# Crystals that contain rhodium: mean nearest-neighbour distance and density

Calculations with PBE in VASP provided the mean nearest-neighbour distance and density for the 7 crystals that contain rhodium in the following table.

```json
[
  {"crystal": "Fe5NiRh4", "structure": "P4/m", "mean nearest-neighbour distance (Å)": 2.5482, "density (g/cm³)": 9.43},
  {"crystal": "LiRhF6", "structure": "R-3", "mean nearest-neighbour distance (Å)": 1.9091, "density (g/cm³)": 3.50},
  {"crystal": "Li8RhO6", "structure": "P6_3cm", "mean nearest-neighbour distance (Å)": 1.9353, "density (g/cm³)": 2.88},
  {"crystal": "AuRhGe2", "structure": "Pmn2_1", "mean nearest-neighbour distance (Å)": 2.5149, "density (g/cm³)": 10.81},
  {"crystal": "TiRh4W", "structure": "F-43m", "mean nearest-neighbour distance (Å)": 2.6751, "density (g/cm³)": 11.67},
  {"crystal": "TiAl8CuRh2", "structure": "Cmmm", "mean nearest-neighbour distance (Å)": 2.5845, "density (g/cm³)": 4.16},
  {"crystal": "Al10Ni3Rh2", "structure": "P4/mmm", "mean nearest-neighbour distance (Å)": 2.4970, "density (g/cm³)": 4.50}
]
```

Crystals with a larger mean nearest-neighbour distance mostly have a higher density as well. For TiAl8CuRh2 and AuRhGe2, the tendency is reversed. Although TiAl8CuRh2 has the larger mean nearest-neighbour distance (2.5845 Å against 2.5149 Å), its density of 4.16 g/cm³ is lower than that of AuRhGe2, 10.81 g/cm³. Of all entries, TiRh4W has the highest density (11.67 g/cm³) and Li8RhO6 the lowest (2.88 g/cm³).

Compared with measurement, the volumes given by PBE are usually slightly large and the densities slightly low.